We calculated the isotopically pure lattice thermal conductivity at 300 K, band gap and minimum optical phonon frequency of 7 crystals that contain germanium. The calculations used PBEsol and were run in the unnamed code.

| crystal | structure | lattice thermal conductivity at 300 K, single isotopes (W/(m K)) | band gap (eV) | min. optical phonon at Γ (cm⁻¹) |
|---|---|---|---|---|
| Cd2GeSnAs4 | I-4 | 6.6 | 0.00 | 40.51 |
| Ge3TeSeS | Cm | 1.5 | 0.33 | 59.61 |
| Si7Ge | Amm2 | 61.8 | 0.37 | 84.89 |
| GeSn3O8 | Pmmm | 18.9 | 0.75 | 84.54 |
| ZrTiGe2O8 | Immm | 9.1 | 1.42 | 61.67 |
| Mg3ZnGe2O8 | R-3m | 17.3 | 2.35 | 138.89 |
| Si3GeO8 | Cmmm | 46.0 | 3.87 | 198.68 |

As a tendency, the band gap is larger in crystals whose minimum optical phonon frequency is higher. Compare Si7Ge with ZrTiGe2O8. The minimum optical phonon frequency is 84.89 cm⁻¹ for Si7Ge and 61.67 cm⁻¹ for ZrTiGe2O8. The band gap is 0.37 eV for Si7Ge and 1.42 eV for ZrTiGe2O8, so it is smaller for the crystal with the higher minimum optical phonon frequency. The mean band gap is 2.10 eV for the 4 crystals that contain oxygen, and 0.23 eV for the others.